Here are effective electron mass, birefringence, electronic permittivity and band gap for 8 crystals of four elements. The calculations used AM05 and were carried out in VASP. Geometries were taken from an r2SCAN relaxation done beforehand.

```
crystal,structure,electron mass (mₑ),"birefringence, extraordinary less ordinary index",electronic relative permittivity,band gap (eV)
RbKNb2O6,R3m,0.92,-0.14,5.3,2.5
KLiNb2O6,R3m,0.83,-0.15,5.2,2.5
CsKNb2O6,R3m,1.46,-0.18,5.0,2.8
La2CdSiO6,R-3,0.65,-0.07,4.9,3.7
ScAlSb2O6,R3m,0.53,-0.11,4.9,3.3
La2YAl3O9,P-3m1,0.51,0.00,4.8,3.2
BeAl2SiN4,I-42m,0.37,0.00,4.6,3.3
Hf2SiSnO8,I-4m2,0.55,0.11,4.3,3.6
```

The birefringences mostly run against the electronic permittivities. A crystal with a higher electronic permittivity usually has a lower birefringence. RbKNb2O6 and CsKNb2O6 are one exception to this. The electronic permittivity of RbKNb2O6 is higher (5.3 against 5.0). Its birefringence is higher (-0.14 against -0.18). For the 3 crystals that contain niobium, the birefringence averages -0.16. For all others it averages -0.01. Measured band gaps are usually larger than those from AM05.